# Magnesium-doped crystals: distance to the site's neighbours, change in volume per atom and substitution energy

The following table brings together 11 magnesium-doped crystals, with distance to the site's neighbours, change in volume per atom and substitution energy for each, as calculated with SevenNet-l3i5 in the program SevenNet.

| crystal | crystal structure | defect | mean distance to neighbours (Å) | change in volume (%) | substitution energy (eV) |
|---|---|---|---|---|---|
| InN | wurtzite | Mg-doped, cell of 36 atoms | 2.13 | -1.0 | -0.835 |
| LiZnN | half-Heusler | Mg-doped, cell of 48 atoms | 2.14 | 1.4 | 0.060 |
| Ba2LaSbO6 | R-3 | Mg-doped, cell of 40 atoms | 2.25 | -2.9 | 3.953 |
| CdS | wurtzite | Mg-doped, cell of 36 atoms | 2.49 | -0.7 | -1.478 |
| GaIn2P3 | P3m1 | Mg-doped, cell of 24 atoms | 2.51 | -0.8 | -0.497 |
| Ga4InAs5 | R3m | Mg-doped, cell of 40 atoms | 2.59 | 0.6 | -0.299 |
| LiPd7 | Fm-3m | Mg-doped, cell of 32 atoms | 2.79 | 0.6 | -0.894 |
| TiAl | C2/m | Mg-doped, cell of 36 atoms | 2.90 | 0.6 | 0.735 |
| In2Au3Pd6Bi | I4/mmm | Mg-doped, cell of 24 atoms | 2.98 | 0.1 | -0.839 |
| Ti2CdPb | Pmmm | Mg-doped, cell of 32 atoms | 3.01 | 0.0 | 0.094 |
| CaLiP | P-62m | Mg-doped, cell of 27 atoms | 3.02 | 0.9 | 0.217 |

The highest substitution energy in the table belongs to Mg-doped Ba2LaSbO6, at 3.953 eV, while Mg-doped CdS sits at the other end with -1.478 eV. The substitution energy and the distance to the site's neighbours show no clear connection in this table. With a substitution energy of -0.835 eV for Mg-doped InN and -0.839 eV for Mg-doped In2Au3Pd6Bi, the two crystals are nearly matched, but their distance to the site's neighbours is not, at 2.13 Å and 2.98 Å. These are neutral defects, and their energies are measured against the pure elements with which atoms are exchanged.